## Computed band gaps for crystals that contain fluorine

The values below are calculated with LDA in Elk 10.4.9 and cover the band gaps of 20 crystals that contain fluorine. We use crystal structures that were previously relaxed with r2SCAN. The mean atomic mass follows from the formula alone and is not a result of the calculations.

| crystal | mean atomic mass (u) | band gap (eV) |
|---|---|---|
| CaF2 (Pnma) | 26 | 7.4 |
| CaF2 (rutile) | 26 | 6.5 |
| Li2ClF (P4/mmm) | 17 | 6.2 |
| MgF2 (fluorite) | 21 | 6.2 |
| Na2ClF (P4/mmm) | 25 | 5.0 |
| CaF2 (P4/mmm) | 26 | 4.9 |
| CdF2 (fluorite) | 50 | 2.8 |
| SrHF (P4/nmm) | 36 | 2.4 |
| CaHF (P4/nmm) | 20 | 2.2 |
| TlF (rock salt) | 112 | 1.9 |
| Sr2Cu2SeSF2 (P4mm) | 56 | 1.2 |
| Sr2Au2SeSF2 (P4mm) | 90 | 0.2 |
| Ag2ClF (P4/mmm) | 68 | 0.0 |
| Sr2Ti2P2OF2 (I4/mmm) | 43 | 0.0 |
| Zn2PF (P-6m2) | 45 | 0.0 |
| AgF (rock salt) | 63 | 0.0 |
| Sr2Ti2Sb2OF2 (I4/mmm) | 63 | 0.0 |
| Cu2ClF (P4/mmm) | 45 | 0.0 |
| CsWN2F (P4/mmm) | 73 | 0.0 |
| RbWN2F (P4/mmm) | 63 | 0.0 |

Crystals that contain calcium, 4 in number, reach a mean band gap of 5.2 eV, while the others reach 1.6 eV. The band gap mostly decreases as the mean atomic mass increases: a higher mean atomic mass usually comes with a smaller band gap. Compared with Sr2Ti2P2OF2, TlF has a higher mean atomic mass (112 u against 43 u) but a larger band gap (1.9 eV against 0.0 eV), contrary to the trend.